Crystals of space group P3m1 that contain sulfur: density and volume per atom

Calculations with Stillinger-Weber in LAMMPS give the density and volume per atom of the 11 crystals of space group P3m1 that contain sulfur shown in the table. The mean atomic mass is not a result of the calculations. It follows directly from the chemical formula.

| crystal | density (g/cm³) | volume per atom (Å³) | mean atomic mass (u) |
|---|---|---|---|
| Zn4CdS5 | 4.3 | 20.73 | 53.4 |
| Zn3HgSeS3 | 5.4 | 21.89 | 71.5 |
| Zn7CdS8 | 4.2 | 20.36 | 51.7 |
| ZnCd5S6 | 4.8 | 23.88 | 68.3 |
| Zn2CdHgSe2S2 | 5.8 | 23.92 | 83.2 |
| Cd3Se2S | 5.5 | 26.71 | 87.9 |
| Cd3HgS4 | 5.6 | 24.91 | 83.3 |
| Zn8TeS7 | 4.3 | 21.12 | 54.7 |
| Zn2Cd2SeS3 | 4.8 | 22.73 | 66.3 |
| ZnCd2SeS2 | 5.0 | 24.00 | 72.2 |
| Zn3Hg3SeS5 | 6.3 | 22.85 | 86.4 |

In general, the higher the density, the higher the mean atomic mass, although the trend is not strict. An exception: Zn2CdHgSe2S2 has a higher density than Cd3Se2S (5.8 g/cm³ and 5.5 g/cm³), but the mean atomic mass of Zn2CdHgSe2S2, 83.2 u, is lower than that of Cd3Se2S, 87.9 u. Cd3Se2S is less dense than Zn2CdHgSe2S2 even though its atoms are heavier. The reason is the volume per atom, 26.71 Å³ for Cd3Se2S and 23.92 Å³ for Zn2CdHgSe2S2. Since density is mass over volume per atom, the larger volume decides the comparison. The 4 crystals that contain mercury have a mean density of 5.8 g/cm³. The others have a mean of 4.7 g/cm³. At one end of the density range stands Zn3Hg3SeS5 with 6.3 g/cm³. At the other end stands Zn7CdS8 with 4.2 g/cm³.